### Maximum gap near the Fermi level and maximum atomic spin moment for a set of point defects in crystals that contain oxygen

The following table covers 8 point defects in crystals that contain oxygen. The maximum gap near the Fermi level and maximum atomic spin moment given there were calculated in VASP with mBJ. The structures were not relaxed in these calculations but had been relaxed with LDA before.

```
crystal    crystal structure                                      defect  max. gap near the Fermi level (eV)  max. spin moment of an atom (μB)
SrTiO3                I4/mcm                                     16.7% N                                 0.7                               0.7
Mg3Zn5O8                Amm2                                      20% Ni                                 1.9                               1.8
SiO2                P4_2/mnm                  Nb-doped, cell of 24 atoms                                 2.1                               0.8
Mg2Zn3O5                  Cm                  Ag-doped, cell of 30 atoms                                 2.5                               0.4
Mg2TiGeO6                 R3           Ti interstitial, cell of 41 atoms                                 2.6                               0.6
Zn2GeSnO6                 R3                                      25% Li                                 4.0                               0.1
Mg2ZnO3                 P2/m  Mg vacancy (site 1 of 3), cell of 23 atoms                                 4.3                               0.3
LiAlO2                  R-3m            F interstitial, cell of 29 atoms                                 4.8                               0.5
```

The maximum atomic spin moment and the maximum gap near the Fermi level tend to move in opposite directions: crystals with a larger maximum atomic spin moment mostly show a smaller maximum gap near the Fermi level. This does not hold for the F interstitial in LiAlO2 and Zn2GeSnO6 with 25% Li. The maximum atomic spin moment of the F interstitial in LiAlO2 is larger, at 0.5 μB against 0.1 μB, but its maximum gap near the Fermi level is larger, at 4.8 eV against 4.0 eV. In the table, the F interstitial in LiAlO2 has the largest maximum gap near the Fermi level and SrTiO3 with 16.7% N the smallest maximum gap near the Fermi level, with values of 4.8 eV and 0.7 eV respectively.